Results for crystals that contain molybdenum, bulk modulus, maximum zone-centre phonon frequency without LO shift and shear modulus

Below are the bulk modulus, maximum zone-centre phonon frequency without LO shift and shear modulus for 16 crystals that contain molybdenum, calculated with r2SCAN+rVV10 as implemented in the unnamed code.

| crystal | structure | bulk modulus (GPa) | max. phonon at Γ, no LO shift (cm⁻¹) | shear modulus (GPa) |
|---|---|---|---|---|
| MoB2 | P6_3/mmc | 315.5 | 919.12 | 237 |
| AlOs2Mo | Heusler | 303.4 | 325.22 | 132 |
| W3MoO8 | P-6m2 | 118.4 | 749.98 | 67 |
| WMoO4 | P-6m2 | 116.8 | 749.47 | 65 |
| WMoO6 | Pmn2_1 | 69.4 | 1065.97 | 55 |
| MoO3 | P2_1/m | 61.5 | 1047.84 | 49 |
| WMoS4 | P-6m2 | 59.0 | 472.02 | 41 |
| WMoSe2S2 | P-6m2 | 54.8 | 428.68 | 39 |
| WMoSe2S2 | P3m1 | 54.8 | 443.42 | 39 |
| MoTeS | R3m | 51.0 | 414.79 | 33 |
| ZrMoS4 | P-6m2 | 48.8 | 430.97 | 24 |
| Mo4Te3Se4S | P3m1 | 46.2 | 410.19 | 33 |
| MoTeSe | P6_3mc | 45.4 | 324.70 | 33 |
| WMoTe4 | P-6m2 | 39.9 | 291.59 | 31 |
| MoTe2 | P6_3/mmc | 39.5 | 293.24 | 30 |
| Mo3Te5Se | R3 | 38.4 | 305.55 | 23 |

On the whole, a higher maximum zone-centre phonon frequency without LO shift goes along with a higher bulk modulus in this set. The trend breaks for WMoS4 relative to AlOs2Mo, where a higher maximum zone-centre phonon frequency without LO shift (472.02 cm⁻¹ rather than 325.22 cm⁻¹) comes with a bulk modulus that is lower, namely 59.0 GPa rather than 303.4 GPa.